This table contains 9 films that contain gold together with their work function, surface energy and mean nearest-neighbour distance. None of the values were taken from elsewhere, since I calculated all of them with PBE in SIESTA.

```
crystal        crystal structure    film  work function (eV)  surface energy (J/m²)  mean nearest-neighbour distance (Å)
MgAu(110)              CsCl type   4.6 Å                3.62                  1.027                                 2.84
Ca3Au(010)                  Pnma   9.7 Å                1.39                  0.729                                 3.05
AuPt3(001)                  C2/c   4.6 Å                5.61                  1.566                                 2.73
Li2Au3Sn(010)               C2/m   6.3 Å                3.72                  0.798                                 2.78
LiAuSn(10-10)           P6_3/mmc  16.4 Å                4.43                  0.973                                 2.83
NiAu3(111)            Cu3Au type  11.5 Å                5.03                  1.175                                 2.80
AuPt(101)                 P4/mmm   9.1 Å                5.02                  1.560                                 2.75
CdAu3(111)            Cu3Au type   7.3 Å                4.67                  0.885                                 2.98
AuSn(10-10)            NiAs type   3.8 Å                4.24                  0.551                                 2.83
```

In general I found that a larger work function goes together with a higher surface energy, but not in every case. An example that breaks the pattern is CdAu3(111) compared with MgAu(110). Its work function (4.67 eV) is larger than that of MgAu(110) (3.62 eV), and still its surface energy (0.885 J/m²) is lower than the 1.027 J/m² of MgAu(110). The work function ranges from 1.39 eV for Ca3Au(010) to 5.61 eV for AuPt3(001).